Calculated maximum shift of a host atom and outward shift of the neighbours for point defects in crystals that contain palladium

Calculated with SevenNet-l3i5 in SevenNet 0.13.0, the maximum shift of a host atom and outward shift of the neighbours of 13 point defects in crystals that contain palladium are collected in the table below.

```
crystal	crystal structure	defect	max. shift of a host atom (Å)	mean outward shift of neighbours (Å)
Zn2Cd4PdPt	Pmm2	Zn vacancy (next to 8 Cd, 2 Pd and 2 Zn), cell of 31 atoms	0.435	-0.04
PdRuSi4	R-3m	Pd vacancy, cell of 23 atoms	0.266	-0.13
PdPtSi	Amm2	Pd-on-Si antisite (next to 4 Pd and 5 Pt), cell of 36 atoms	0.230	0.12
PdPt3Si2Ge2	Pm	Ge-on-Pd antisite, cell of 32 atoms	0.214	0.04
PdPt7Si7Ge	Pm	Ge-on-Pt antisite (site 3 of 5), cell of 32 atoms	0.207	0.03
HgPd	P4/mmm	Hg vacancy, cell of 31 atoms	0.189	-0.05
PdPtSi2	Pmn2_1	Si vacancy (site 2 of 2), cell of 31 atoms	0.144	0.00
Zn3Pd	P-6m2	Pd vacancy, cell of 35 atoms	0.120	-0.07
NiPd	WC type	Ni vacancy, cell of 35 atoms	0.088	0.00
FeNiPd2	P2/m	Ni-on-Pd antisite (next to 4 Fe, 2 Ni and 6 Pd), cell of 32 atoms	0.085	-0.05
Zr4Pd2O	Fd-3m	O vacancy, cell of 27 atoms	0.048	0.04
Y3Pd4	R-3	Pd vacancy (site 2 of 3), cell of 27 atoms	0.037	-0.01
Au3Pd	Cu3Au type	Pd vacancy, cell of 31 atoms	0.027	-0.03
```

The Pd-on-Si antisite in PdPtSi has the largest outward shift of the neighbours, 0.12 Å, while the Pd vacancy in PdRuSi4 has the smallest, −0.13 Å. Sorting by the maximum shift of a host atom leaves the outward shift of the neighbours without a clear pattern. A mean outward shift of the neighbours of 0.03 Å holds for the 5 crystals that contain platinum. The remaining ones average −0.04 Å.